This data set lists the density of states near the Fermi level and density of 17 crystals of space group P6_3/mmc, all calculated with PBEsol in VASP.

| crystal | DOS within 0.2 eV of the Fermi level (states/eV per atom) | density (g/cm³) |
|---|---|---|
| AlInGe | 0.4 | 5.38 |
| Zr3Hf | 0.9 | 8.44 |
| CuSn3 | 0.6 | 7.37 |
| InCuAu | 0.2 | 12.62 |
| Zr2InB | 0.7 | 6.66 |
| VCuO2 | 0.5 | 6.12 |
| Cr2AlGe | 1.2 | 6.51 |
| CaHgAs | 0.4 | 7.44 |
| Au2Si | 0.3 | 14.01 |
| LaAu3 | 0.4 | 14.03 |
| CuAgN | 0.6 | 8.23 |
| GaHgO2 | 0.4 | 9.61 |
| VPtSi | 0.9 | 11.24 |
| MgSe2 | 0.1 | 4.11 |
| Zr2AlC | 0.3 | 5.40 |
| GdScIn | 1.2 | 6.96 |
| WMo2N | 0.7 | 12.46 |

Of all entries, LaAu3 has the highest density, at 14.03 g/cm³, while MgSe2 has the lowest density, at 4.11 g/cm³. The densities of states near the Fermi level do not follow the densities in any clear way across this set.

Although the density of InCuAu is close to that of WMo2N, at 12.62 g/cm³ compared with 12.46 g/cm³, the two crystals have clearly different densities of states near the Fermi level, 0.2 states/eV per atom for InCuAu and 0.7 states/eV per atom for WMo2N. The 3 crystals that contain gold have a mean density of 13.55 g/cm³, compared with 7.57 g/cm³ for the rest.